Comparison of maximum atomic spin moment and substitution energy across point defects in crystals that contain barium

The table below lists the maximum atomic spin moment and substitution energy of 9 point defects in crystals that contain barium, all calculated with PBE in VASP.

\begin{tabular}{lrrrr}
\hline
crystal & crystal structure & defect & max. spin moment of an atom (μB) & substitution energy (eV) \\
\hline
BaSiN2 & Cmce & S-doped, cell of 32 atoms & 0.09 & 2.284 \\
Ba2MgB6O12 & R-3 & K-doped, cell of 42 atoms & 0.13 & 4.720 \\
Ba2ScTaO6 & Amm2 & P-doped, cell of 30 atoms & 0.32 & 6.354 \\
BaTiFe2O6 & R3 & Nb-doped, cell of 40 atoms & 3.69 & 0.428 \\
Ba2SnO4 & Pbam & Ga-doped, cell of 28 atoms & 0.28 & 0.879 \\
BaSrRu2O6 & Amm2 & Cl-doped, cell of 30 atoms & 0.76 & 2.302 \\
BaSrTi2O6 & P4mm & Fe-doped, cell of 30 atoms & 3.14 & 6.462 \\
BaSrCa2N2Cl2 & R3m & Se-doped, cell of 32 atoms & 0.20 & 1.802 \\
Ba2SrZr2SnO9 & Cmmm & N-doped, cell of 30 atoms & 0.50 & 5.175 \\
\hline
\end{tabular}

Of all the entries, Fe-doped BaSrTi2O6 comes out with the highest substitution energy (6.462 eV) and Nb-doped BaTiFe2O6 with the lowest substitution energy (0.428 eV). There is no clear trend linking the maximum atomic spin moment to the substitution energy in this set. The defects are neutral, and their energies are for atoms exchanged with the pure elements.